In this exercise we look at 15 crystals that contain scandium. Their formation energy, shear modulus, longitudinal speed of sound and transverse speed of sound were calculated with SevenNet-0+D3(BJ), using SevenNet, and are listed in the table.

| crystal | formation energy (eV/atom) | shear modulus (GPa) | longitudinal speed of sound (km/s) | transverse speed of sound (km/s) |
|---|---|---|---|---|
| Sc2Sb2Te5Se (R3m) | -0.750 | 13.38 | 3.2 | 1.49 |
| ScAlInN3 (P3m1) | -1.013 | 85.41 | 7.2 | 3.81 |
| ScTaSi2O8 (I-4m2) | -3.029 | 97.50 | 8.1 | 4.24 |
| ScInCu2O4 (C2/m) | -1.786 | 29.91 | 5.6 | 2.34 |
| Sc2AlGaO6 (Cm) | -3.013 | 66.47 | 7.6 | 3.96 |
| Sc2InN3 (Immm) | -1.393 | 100.19 | 7.4 | 4.13 |
| Sr2ScTaO6 (C2/m) | -3.342 | 46.93 | 5.9 | 2.74 |
| ScGaCu2O4 (C2/m) | -1.877 | 41.38 | 6.1 | 2.79 |
| ScAlO3 (C2/m) | -3.370 | 69.81 | 8.3 | 4.46 |
| ScAlIn2O6 (C2/m) | -2.430 | 79.93 | 6.9 | 3.68 |
| La2ScAlO6 (C2/m) | -3.550 | 61.18 | 6.3 | 3.16 |
| ScNbAs2 (P-6m2) | -0.968 | 31.70 | 4.9 | 2.22 |
| Sc2CdO4 (spinel) | -2.936 | 50.08 | 6.6 | 3.23 |
| MgSc4ZnO8 (F-43m) | -3.200 | 61.71 | 7.6 | 3.96 |
| YSc4GaN6 (Cm) | -1.724 | 104.05 | 8.3 | 4.54 |

On the whole, the transverse speed of sound is higher where the shear modulus is higher. ScAlIn2O6 goes against this tendency. Its shear modulus is higher than that of MgSc4ZnO8 (79.93 GPa against 61.71 GPa), yet its transverse speed of sound, 3.68 km/s, is lower than the 3.96 km/s of MgSc4ZnO8. YSc4GaN6 has the highest shear modulus in the table, 104.05 GPa, and Sc2Sb2Te5Se the lowest, 13.38 GPa. The 3 crystals that contain nitrogen have a mean shear modulus of 96.55 GPa. For the others, the mean is 54.16 GPa.